### Electron mean free path at 300 K and electron–phonon coupling constant computed for a set of crystals of two elements

We ran PBEsol calculations in the unnamed plane-wave code on 11 crystals of two elements and collected their electron mean free path at 300 K and electron–phonon coupling constant in the table below.

```
crystal  structure  electron mean free path at 300 K (nm)  electron–phonon coupling λ
AlNi       WC type                                     22                       0.166
AlCu3         Pmmm                                     20                       0.234
Ga3Ni2       P-3m1                                     19                       0.177
NbMo2       I4/mmm                                     18                       0.284
VB            Cmcm                                     15                       0.186
BaAu2       P6/mmm                                     12                       0.308
AuPt3       I4/mmm                                      8                       0.407
TiAl3         Pmmm                                      8                       0.289
Ti2N        rutile                                      6                       0.318
PtRh      I4_1/amd                                      6                       0.434
TaSb2       I4/mcm                                      4                       0.555
```

- The longest electron mean free path at 300 K belongs to AlNi, with 22 nm, and the shortest electron mean free path at 300 K to TaSb2, with 4 nm.
- On the whole, the electron mean free path at 300 K goes down as the electron–phonon coupling constant goes up. Expect some exceptions.
- Take AlCu3 (electron–phonon coupling constant 0.234, electron mean free path at 300 K 20 nm) and Ga3Ni2 (electron–phonon coupling constant 0.177, electron mean free path at 300 K 19 nm). The first has the larger electron–phonon coupling constant, but its electron mean free path at 300 K is longer, which goes against the trend.
- For NbMo2 the electron–phonon coupling constant is 0.284 and the electron mean free path at 300 K is 18 nm. For TiAl3 the electron–phonon coupling constant is almost the same, 0.289, but the electron mean free path at 300 K is 8 nm.
- Split the table in two: the 3 crystals that contain aluminium average 17 nm in electron mean free path at 300 K, and the rest average 11 nm.